### Mean nearest-neighbour distance, formation energy and band gap for a set of crystals that contain iodine

Listed below are the mean nearest-neighbour distance, formation energy and band gap of 9 crystals that contain iodine, as calculated with PBEsol in VASP 6.6.1. Mean atomic masses are derived from the formulas and do not come from the calculations.

| crystal | structure | mean atomic mass (u) | mean nearest-neighbour distance (Å) | formation energy (eV/atom) | band gap (eV) |
|---|---|---|---|---|---|
| KPdS6I | P312 | 51.6 | 2.45 | 0.1166 | 0.000 |
| CuAg3I4 | P-43m | 111.8 | 2.66 | -0.3325 | 1.061 |
| Mg4SbI2N | I-4m2 | 60.8 | 2.51 | -0.5138 | 0.000 |
| TaI4 | P4/mcc | 137.7 | 2.91 | -0.5791 | 0.000 |
| Na2IN | P-6m2 | 46.7 | 2.54 | -0.6196 | 0.000 |
| Mg2GaTlI8 | Cmmm | 111.5 | 2.90 | -0.8262 | 0.000 |
| Na3CuI4 | P-43m | 80.0 | 2.77 | -1.0445 | 2.184 |
| Cs2SnI5Br | I4mm | 122.1 | 3.08 | -1.1722 | 0.000 |
| RbICl2 | R-3m | 70.8 | 2.78 | -1.1954 | 2.076 |

Across the table, a lower formation energy is mostly found in crystals whose mean nearest-neighbour distance is larger. Not every pair follows this. TaI4 has a larger mean nearest-neighbour distance than Na3CuI4, 2.91 Å against 2.77 Å, yet its formation energy is higher: -0.5791 eV/atom against -1.0445 eV/atom. At the top end of the formation energy range stands KPdS6I with 0.1166 eV/atom. The bottom end is RbICl2 with -1.1954 eV/atom.